The effective electron mass and band gap of crystals of four elements

None of the values in this table are measured. The effective electron mass and band gap of these 8 crystals of four elements come from LDA calculations carried out in VASP. Keep in mind that the structures were not relaxed with the same method: the relaxation was done with PBE. The mean atomic mass follows from the formula of each crystal and was not calculated.

```
crystal      structure  mean atomic mass (u)  electron mass (mₑ)  band gap (eV)
ScGaSi2O7           C2                  25.7                 0.6           3.88
Sc2ZrHfO7       Cmc2_1                  42.9                 2.4           2.89
HfSi2SnO8        I-4m2                  40.1                 0.4           2.52
Sc2AlInN4        I-4m2                  36.0                 0.5           1.35
K2SnPbCl6       P4/mmm                  61.7                 0.2           1.20
Al3GaIn2P6        P3m1                  47.2                 0.1           0.97
Ga4Te2SeS           Pm                  80.6                 0.3           0.68
Na4MgTe2Cl2     I4/mmm                  49.2                 0.3           0.58
```

Of all the crystals listed, Sc2ZrHfO7 has the largest effective electron mass (2.4 mₑ) and Al3GaIn2P6 the smallest (0.1 mₑ). You will see that effective electron mass and band gap tend to rise together: where the effective electron mass is larger, the band gap is mostly larger as well. The tendency does not hold everywhere. Take Na4MgTe2Cl2 and Al3GaIn2P6: Na4MgTe2Cl2 has the larger effective electron mass, 0.3 mₑ against 0.1 mₑ, but its band gap of 0.58 eV is smaller than the 0.97 eV of Al3GaIn2P6. Keep in mind that such calculations say nothing about whether every one of these crystals can actually be made, and some are known only on paper.